## Calculated values of mean nearest-neighbour distance, ionisation energy and minimum direct gap across films with (11-20) faces

The table below lists the calculated mean nearest-neighbour distance, ionisation energy and minimum direct gap of 6 films with (11-20) faces. All values were obtained with PBEsol in VASP 6.6.1.

| crystal | crystal structure | film | mean nearest-neighbour distance (Å) | ionisation energy (eV) | minimum direct gap (eV) |
|---|---|---|---|---|---|
| SrIn2P2(11-20) | P6_3/mmc | 8.2 Å | 2.5963 | 3.67 | 0.6 |
| Al2Ga3P5(11-20) | R3m | 7.7 Å | 2.3324 | 5.52 | 1.5 |
| RbKPtC2(11-20) | – | 10 Å, Rb at the surface | 2.0454 | 2.07 | 0.7 |
| Y3Al3S2O7(11-20) | – | 8 Å, S at the surface | 1.9910 | 7.40 | 3.2 |
| InAlN2(11-20) | P3m1 | 6.6 Å | 1.9035 | 5.50 | 1.2 |
| ScZnAlO4(11-20) | R3m | 4.8 Å | 1.8699 | 5.78 | 2.9 |

Of all the entries, Y3Al3S2O7(11-20) reaches the highest ionisation energy, 7.40 eV, whereas RbKPtC2(11-20) shows the lowest, 2.07 eV. Crystals with a higher ionisation energy tend to have a larger minimum direct gap as well. Compare SrIn2P2(11-20) with RbKPtC2(11-20). The ionisation energy is higher for SrIn2P2(11-20) (3.67 eV against 2.07 eV), but the minimum direct gap of SrIn2P2(11-20) is smaller (0.6 eV against 0.7 eV).